### Calculated density and volume per atom of crystals of space group R3m

The table below lists the calculated density and volume per atom of 11 crystals of space group R3m. All values were obtained with PBEsol in VASP.

| crystal | density (g/cm³) | volume per atom (Å³) |
|---|---|---|
| GaIn6SbAs6 | 5.576 | 28.29 |
| LaLuBiSb | 8.626 | 31.02 |
| SrEuAsI | 5.627 | 32.56 |
| Ga2In2AsP3 | 4.771 | 23.36 |
| AlGa2InAs4 | 5.004 | 24.10 |
| Be4CdSe2S3 | 3.892 | 17.18 |
| CoCu4AgSn2 | 9.552 | 14.31 |
| ZnCdSeS | 5.102 | 23.50 |
| Zn4PbTe2Se3 | 5.931 | 26.90 |
| Cd5Hg2TeS6 | 5.804 | 26.22 |
| CdGeN2 | 6.550 | 13.50 |

Sorting the crystals by density brings no visible order to their volume per atom. Density equals mean atomic mass over volume per atom, and when these are given in u and Å³ the conversion factor to g/cm³ is 1.6605. Among these crystals, SrEuAsI has the largest volume per atom at 32.56 Å³, while CdGeN2 has the smallest at 13.50 Å³.